For 9 sheets that contain tellurium, the ionisation energy and electron affinity were obtained from PBE calculations in GPAW 26.7.0 and are collected in the following table. The atomic positions and cell parameters had been optimized with PBEsol before these calculations were performed.

| crystal | ionisation energy (eV) | electron affinity (eV) |
|---|---|---|
| WTe2 | 4.68 | 3.468 |
| Bi3SbTeSe5 | 5.65 | 4.903 |
| As2Te2Se | 4.68 | 3.825 |
| GaIn2Te3 | 5.37 | 3.733 |
| Bi3SbTe4Se2 | 5.37 | 4.572 |
| Bi6Te6SeS2 | 5.38 | 4.463 |
| BiSb3Te4Se2 | 5.02 | 4.330 |
| Bi6Te6Se2S | 5.37 | 4.481 |
| WGeTe3 | 4.32 | 4.189 |

- In most cases, the electron affinity is larger where the ionisation energy is higher.
- Contrary to this tendency, GaIn2Te3 has a higher ionisation energy than BiSb3Te4Se2 (5.37 eV against 5.02 eV), while its electron affinity is smaller (3.733 eV against 4.330 eV).
- Averaged over the 5 crystals that contain bismuth, the ionisation energy is 5.36 eV. For the rest of the table, the average is 4.76 eV.
- Of all entries, Bi3SbTeSe5 shows the highest ionisation energy (5.65 eV) and WGeTe3 the lowest (4.32 eV).